### Results for crystals of space group Pmmm: net spin moment per atom, density and mean nearest-neighbour distance

I used VASP with PBE to calculate the net spin moment per atom, density and mean nearest-neighbour distance for 15 crystals of space group Pmmm. The table gives the values I obtained.

| crystal | net moment per atom (μB) | density (g/cm³) | mean nearest-neighbour distance (Å) |
|---|---|---|---|
| CdFeO2 | 0.00 | 6.88 | 2.293 |
| ZrVN2 | 0.00 | 6.49 | 2.205 |
| Mn2CoNi | 0.02 | 8.43 | 2.492 |
| CoRu7 | 0.14 | 11.81 | 2.617 |
| V3WO8 | 0.35 | 6.15 | 1.945 |
| NiPdPt2 | 0.41 | 15.91 | 2.688 |
| Cr3SnO8 | 0.50 | 5.33 | 1.930 |
| Fe3W3Ge2 | 0.73 | 12.83 | 2.618 |
| CaFeSO | 0.79 | 3.54 | 2.223 |
| Fe3Ni7Pt2 | 1.18 | 11.13 | 2.539 |
| MnFe2Ni7Pt2 | 1.20 | 11.04 | 2.541 |
| FeCo2Pt3 | 1.31 | 15.37 | 2.666 |
| Fe2PdPt | 1.65 | 12.32 | 2.687 |
| MnFeNiPd | 1.86 | 8.72 | 2.628 |
| MnFe2Ni | 2.15 | 7.93 | 2.473 |

Crystals with a higher density mostly have a larger mean nearest-neighbour distance as well, though this is a tendency and not a strict rule. For CoRu7 and MnFeNiPd, the relation is reversed. The density of CoRu7 is higher (11.81 g/cm³ against 8.72 g/cm³), but its mean nearest-neighbour distance is smaller (2.617 Å against 2.628 Å). Averaged over the 4 crystals that contain oxygen, the density is 5.47 g/cm³. For the remaining crystals the average is 11.09 g/cm³. I should mention that volumes from PBE are usually slightly larger than measured, which makes the densities slightly too low.